### Computed minimum direct gaps for crystals that contain lead

The table below collects the minimum direct gaps for 9 crystals that contain lead, computed with G0W0@PBE in VASP. For the structures, we used ones already relaxed with rev-vdW-DF2, a separate method from the one used here. One column doesn't come from the calculations at all. The mean atomic mass follows directly from each formula.

```
crystal    structure  minimum direct gap (eV)  mean atomic mass (u)
GePbO2        Cmc2_1                    2.026                    78
ZnPbNCl         P3m1                    2.447                    81
GePbS2        Pmc2_1                    1.512                    86
SnPbSeS           Pm                    1.066                   109
PbO           P4/nmm                    2.302                   112
HgPbS2           R3m                    1.286                   118
SnPbTeSe      Pmn2_1                    0.975                   133
Pb4TeSeS2         Pm                    0.764                   137
PbTe       rock salt                    1.128                   167
```

If we look down the minimum direct gap column, ZnPbNCl has the largest minimum direct gap, 2.447 eV, while Pb4TeSeS2 has the smallest minimum direct gap, 0.764 eV. As a rough rule in this table, a larger minimum direct gap goes along with a lower mean atomic mass, with some exceptions. Not every pair fits. With 2.302 eV, PbO has a larger minimum direct gap than GePbS2 (1.512 eV), and still its mean atomic mass of 112 u is higher than that of GePbS2, 86 u. If you put HgPbS2 next to SnPbSeS, you see the tendency fail again. The minimum direct gap of HgPbS2 is larger (1.286 eV against 1.066 eV), but its mean atomic mass (118 u) is higher than that of SnPbSeS (109 u). If we take just the 3 crystals that contain selenium, their minimum direct gap averages 0.935 eV, against 1.784 eV for the other crystals.

Calculations like these do not tell us whether every one of these crystals can actually be made, and some exist only on paper.